### Minimum direct gaps of crystals of space group R3m that contain sulfur

For 6 crystals of space group R3m that contain sulfur we calculated the minimum direct gaps with WC, using SIESTA, and collected the results in the table below. The atomic positions and cell shapes were taken from a prior relaxation with HSE06. Keep in mind that the mean atomic mass is fixed by the formula alone and is not a calculated result.

| crystal | mean atomic mass (u) | minimum direct gap (eV) |
|---|---|---|
| ZnAl4As4S | 50.5 | 1.497 |
| Mg2Zn2SeS3 | 44.3 | 1.883 |
| Zn2Hg2SeS3 | 88.4 | 0.273 |
| Sc4ZnAs4S | 57.7 | 1.266 |
| ZnGa4As4S | 67.6 | 0.551 |
| Zn2Cd2SeS3 | 66.3 | 1.196 |

Of the crystals listed, Mg2Zn2SeS3 has the largest minimum direct gap (1.883 eV) and Zn2Hg2SeS3 the smallest (0.273 eV). Sorted by mean atomic mass, the crystals stand in exactly the reverse order of that by minimum direct gap, without exception. ZnGa4As4S (67.6 u) and Zn2Cd2SeS3 (66.3 u) are close in mean atomic mass, but their minimum direct gaps differ clearly, at 0.551 eV and 1.196 eV.

Calculations of this kind do not tell us whether all of these crystals can actually be made. Some of them exist only on paper.